Table of longitudinal speed of sound, band gap and elastic constant C12 for crystals that contain gallium

The values in this table are longitudinal speed of sound, band gap and elastic constant C12 for 9 crystals that contain gallium, calculated in GPAW at the r2SCAN level.

\begin{tabular}{lrrrr}
\hline
crystal & structure & longitudinal speed of sound (km/s) & band gap (eV) & C12 (GPa) \\
\hline
Al3GaH12 & R-3m & 7.5 & 2.6 & 14.4 \\
GaAgSe2 & P-4m2 & 3.8 & 0.3 & 28.9 \\
Ga2InSb3 & P3m1 & 3.9 & 0.0 & 30.5 \\
LiGa3 & Cu3Au type & 4.0 & 0.0 & 34.5 \\
Ga2CdPbAs4 & I-42m & 4.1 & 0.0 & 47.0 \\
Al3Ga3As5P & P3m1 & 5.7 & 1.5 & 47.1 \\
AlGaInP3 & P3m1 & 6.1 & 1.5 & 51.0 \\
HfZn3Ga3 & R-3m & 4.5 & 0.0 & 59.2 \\
GaInS3 & R3c & 5.1 & 0.8 & 83.0 \\
\hline
\end{tabular}

Crystals with a higher longitudinal speed of sound tend to have a larger band gap as well, though this is a tendency rather than a strict rule. The trend does not hold everywhere. Ga2CdPbAs4 has a higher longitudinal speed of sound than GaAgSe2 (4.1 km/s vs. 3.8 km/s), and still its band gap (0.0 eV) is smaller than that of GaAgSe2 (0.3 eV). Averaged over the 3 entries that contain aluminium, the longitudinal speed of sound is 6.4 km/s, compared with 4.2 km/s for the remaining ones. At the top end of the longitudinal speed of sound column sits Al3GaH12 with 7.5 km/s. At the bottom end sits GaAgSe2 with 3.8 km/s. One caveat: whether all of these crystals can be made is not something this kind of calculation answers, and some exist only on paper.